### Crystals that contain tellurium: basal-plane lattice thermal conductivity at 300 K, mean nearest-neighbour distance and transverse speed of sound

This screening covers 7 crystals that contain tellurium. For each crystal, the basal-plane lattice thermal conductivity at 300 K, mean nearest-neighbour distance and transverse speed of sound were computed at the PBEsol level using VASP.

```
crystal            basal-plane lattice thermal conductivity at 300 K (W/(m K))  mean nearest-neighbour distance (Å)  transverse speed of sound (km/s)
Mg2Cd2HgTe5 (R3m)                                                            3                               2.8009                             1.544
KLiZnTe2 (I-4m2)                                                             1                               2.9036                             1.593
MgCdTe2 (I-42d)                                                              4                               2.7927                             1.619
BaPdTe (I4_1md)                                                              2                               2.9439                             1.862
Zn2Cd2TeS3 (P3m1)                                                            2                               2.4400                             1.969
Zn5TeSeS3 (R3m)                                                             10                               2.3680                             2.482
Be2TeSe (P-4m2)                                                             57                               2.2982                             3.099
```

Of all crystals listed, Be2TeSe has the highest basal-plane lattice thermal conductivity at 300 K (57 W/(m K)). KLiZnTe2 has the lowest basal-plane lattice thermal conductivity at 300 K (1 W/(m K)). The mean nearest-neighbour distance generally decreases with increasing basal-plane lattice thermal conductivity at 300 K. This holds for most, though not necessarily all, of the crystals. Compare Mg2Cd2HgTe5 with Zn2Cd2TeS3. The basal-plane lattice thermal conductivity at 300 K is 3 W/(m K) for Mg2Cd2HgTe5 and 2 W/(m K) for Zn2Cd2TeS3. The mean nearest-neighbour distance, however, is 2.8009 Å for Mg2Cd2HgTe5 and 2.4400 Å for Zn2Cd2TeS3, so that of Mg2Cd2HgTe5 is larger.